**Memo on maximum zone-centre phonon frequency without LO shift, formation energy, Young's modulus and elastic constant C11 of crystals of three elements**

For 9 crystals of three elements I calculated the maximum zone-centre phonon frequency without LO shift, formation energy, Young's modulus and elastic constant C11 with PBEsol in the unnamed plane-wave code. The results are in the table that follows.

| crystal | max. phonon at Γ, no LO shift (cm⁻¹) | formation energy (eV/atom) | Young's modulus (GPa) | C11 (GPa) |
|---|---|---|---|---|
| RePbF6 (R-3m) | 618 | -2.1208 | 29.4 | 72.2 |
| Cd5HgTe6 (P3m1) | 159 | -0.3360 | 36.9 | 60.7 |
| VCdO3 (P4mm) | 746 | -1.7460 | 48.8 | 167.1 |
| TaNbTe8 (P422) | 220 | -0.3052 | 53.6 | 86.2 |
| ThSbSe (P4/nmm) | 175 | -1.3017 | 104.7 | 128.7 |
| Mg5ZnSe6 (P4/mmm) | 272 | -1.1130 | 108.7 | 125.8 |
| TaAl10W (P312) | 394 | -0.1701 | 223.8 | 237.3 |
| Hf4CN2 (I-4m2) | 590 | -1.3702 | 291.6 | 370.6 |
| TiAlC2 (P4/mmm) | 599 | -0.1043 | 294.4 | 397.3 |

Of all entries, TiAlC2 shows the highest elastic constant C11 (397.3 GPa), while Cd5HgTe6 shows the lowest elastic constant C11 (60.7 GPa). I see a tendency for the elastic constant C11 to follow the Young's modulus: where the Young's modulus is higher, the elastic constant C11 is mostly higher too. I find that Mg5ZnSe6 and VCdO3 break the tendency. Mg5ZnSe6 has the higher Young's modulus (108.7 GPa to 48.8 GPa), while its elastic constant C11, 125.8 GPa, is lower than that of VCdO3, 167.1 GPa.